We computed longitudinal speed of sound, density and elastic constant C12 with PET-OMat-S in UPET for 12 crystals that contain mercury, and the table gives the results.

| crystal | longitudinal speed of sound (km/s) | density (g/cm³) | C12 (GPa) |
|---|---|---|---|
| Li2HgI4 (P-42m) | 1.9 | 4.4 | 7.3 |
| MnAl4HgSe8 (F-43m) | 4.4 | 5.1 | 54.5 |
| BeCdHgSe3 (P3m1) | 3.4 | 6.0 | 34.9 |
| HgCdSe2 (P-4m2) | 3.1 | 6.4 | 23.8 |
| CdHgTeSe (P3m1) | 2.9 | 6.5 | 31.2 |
| ZnHgSe2 (P-4m2) | 3.4 | 6.5 | 24.1 |
| NaHgSb (P4/nmm) | 2.2 | 6.7 | 16.2 |
| Hg5TeSe2S2 (I-4m2) | 2.9 | 7.4 | 22.7 |
| NaGdInHg (P4/nmm) | 2.8 | 7.8 | 15.9 |
| YHg (CsCl type) | 3.2 | 9.3 | 50.3 |
| MgTiHg6 (P-6m2) | 2.4 | 12.1 | 44.5 |
| NiHg2 (P4/mmm) | 3.0 | 12.5 | 29.4 |

At one end of the longitudinal speed of sound range we find MnAl4HgSe8 with 4.4 km/s, and at the other end Li2HgI4 with 1.9 km/s. As a rule, crystals with a higher longitudinal speed of sound here also have a higher elastic constant C12, though not every pair follows it. Look at HgCdSe2 and MgTiHg6 to see that the rule is not strict: HgCdSe2 has a higher longitudinal speed of sound (3.1 km/s against 2.4 km/s), but a lower elastic constant C12 (23.8 GPa against 44.5 GPa). Among the crystals that contain selenium, 6 in number, the mean longitudinal speed of sound is 3.4 km/s. For the other crystals it is 2.6 km/s.